The table below gives lattice parameter c and formation energy for 7 crystals with the rutile structure. All values were obtained from LAK calculations carried out in VASP.

| crystal | c (Å) | formation energy (eV/atom) |
|---|---|---|
| RuO2 | 3.161 | -1.36 |
| PbO2 | 3.452 | -1.02 |
| SbO2 | 3.380 | -1.35 |
| GeO2 | 2.907 | -1.88 |
| SnO2 | 3.226 | -2.04 |
| WO2 | 2.692 | -2.07 |
| SiO2 | 2.672 | -2.84 |

Of all entries, PbO2 shows the highest formation energy and SiO2 the lowest, at -1.02 eV/atom and -2.84 eV/atom respectively. The lattice parameter c and the formation energy broadly rise together: a larger lattice parameter c usually goes with a higher formation energy. An example that departs from the trend is SnO2. Its lattice parameter c of 3.226 Å lies above the 3.161 Å of RuO2, yet its formation energy is lower: -2.04 eV/atom against -1.36 eV/atom.